The table lists the band gaps of 7 crystals that contain oxygen, calculated with BLYP in VASP. Before these calculations, the structures were relaxed with LDA. Mean atomic masses are taken from the formulas, not from the calculations. Calculations of this kind do not show whether all of these crystals can be made. Some exist only on paper.

```json
[
  {"crystal": "ScAl2GaO6 (R3)", "mean atomic mass (u)": 26, "band gap (eV)": 4.92},
  {"crystal": "HfSnPb2O6 (P4/mmm)", "mean atomic mass (u)": 81, "band gap (eV)": 2.70},
  {"crystal": "Sr2ZrHfS2O4 (I4/m)", "mean atomic mass (u)": 57, "band gap (eV)": 2.67},
  {"crystal": "Ca2TaBiO6 (I4/m)", "mean atomic mass (u)": 57, "band gap (eV)": 2.48},
  {"crystal": "TiSnPb2O6 (P4/mmm)", "mean atomic mass (u)": 68, "band gap (eV)": 1.84},
  {"crystal": "Au2SnPbO4 (P-3m1)", "mean atomic mass (u)": 98, "band gap (eV)": 0.00},
  {"crystal": "SrAu2SnO4 (P-3m1)", "mean atomic mass (u)": 83, "band gap (eV)": 0.00}
]
```

A higher mean atomic mass tends to come with a smaller band gap. HfSnPb2O6 and Ca2TaBiO6 go against this. HfSnPb2O6 has the higher mean atomic mass (81 u against 57 u), yet its band gap, 2.70 eV, is larger than that of Ca2TaBiO6, 2.48 eV. A mean band gap of 1.14 eV holds for the 4 crystals that contain tin. The rest average 3.36 eV.